Elastic constant C33 and mean nearest-neighbour distance in crystals of space group P6_3/mmc, calculated values

Values of elastic constant C33 and mean nearest-neighbour distance for 6 crystals of space group P6_3/mmc. They were calculated in VASP with r2SCAN+D3(BJ). Unlike the other columns, the mean atomic mass is derived from the formula.

```
crystal	C33 (GPa)	mean nearest-neighbour distance (Å)	mean atomic mass (u)
NbSe2	50	2.596	83.62
MoSe2	53	2.526	84.63
CdSe	76	2.647	95.69
WSe2	53	2.530	113.93
NbTe2	54	2.796	116.04
InTe	34	2.814	121.21
```

In this table, mean nearest-neighbour distance and elastic constant C33 show no clear relation. Elastic constant C33 ranges from 34 GPa for InTe to 76 GPa for CdSe.